Crystals with the fcc structure: transverse speed of sound, elastic constant C44 and Poisson's ratio

Using r2SCAN as implemented in VASP, we obtain the transverse speed of sound, elastic constant C44 and Poisson's ratio of 7 crystals with the fcc structure, shown in the table.

```
crystal  transverse speed of sound (km/s)  C44 (GPa)  Poisson's ratio
Pb                                   1.02       17.5           0.3806
Pm                                   1.61       27.5           0.2779
Y                                    1.98       27.1           0.2994
Sc                                   2.44       30.8           0.3473
Mg                                   2.97       29.7           0.3243
Tc                                   3.53      179.1           0.3079
Fe                                   4.45      267.6           0.2546
```

Fe has the highest transverse speed of sound in the table (4.45 km/s), and Pb has the lowest transverse speed of sound (1.02 km/s). A higher transverse speed of sound largely goes together with a higher elastic constant C44, though not for every pair of crystals. The tendency does not hold for Y and Pm. With a transverse speed of sound of 1.98 km/s, Y exceeds Pm (1.61 km/s) in this respect, but its elastic constant C44 of 27.1 GPa is lower than that of Pm, which is 27.5 GPa.